## Computed minimum direct gaps of crystals that contain aluminium

For 9 crystals that contain aluminium, I calculated the minimum direct gaps with MS2, using VASP. The values are collected below. The crystal structures had been relaxed with PBEsol before these calculations. The mean atomic mass is not a result of the calculations. It follows directly from the formula.

| crystal | mean atomic mass (u) | minimum direct gap (eV) |
|---|---|---|
| Al3GaB2N6 (P1) | 21 | 4.8 |
| GaAlN2 (P-4m2) | 31 | 3.0 |
| Y2ScAlO6 (R3) | 35 | 5.0 |
| Al3GaIn2N6 (Cm) | 39 | 1.6 |
| Al2GaInP4 (R3m) | 45 | 1.8 |
| BaHfAl2O6 (P4/mmm) | 47 | 2.7 |
| AlGa4AsP4 (Imm2) | 50 | 1.8 |
| La2AlBiO6 (I4/m) | 61 | 2.8 |
| AlIn3SbAs3 (R3m) | 90 | 0.3 |

AlIn3SbAs3 shows the smallest minimum direct gap (0.3 eV), and Y2ScAlO6 the largest (5.0 eV). Crystals with a larger minimum direct gap tend to have a lower mean atomic mass, although the trend is not strict.

One departure from the trend: La2AlBiO6 has a larger minimum direct gap than Al3GaIn2N6 (2.8 eV versus 1.6 eV), while its mean atomic mass is higher (61 u versus 39 u). Of the crystals listed, 3 contain indium. Their mean minimum direct gap is 1.2 eV, while the others have a mean of 3.4 eV.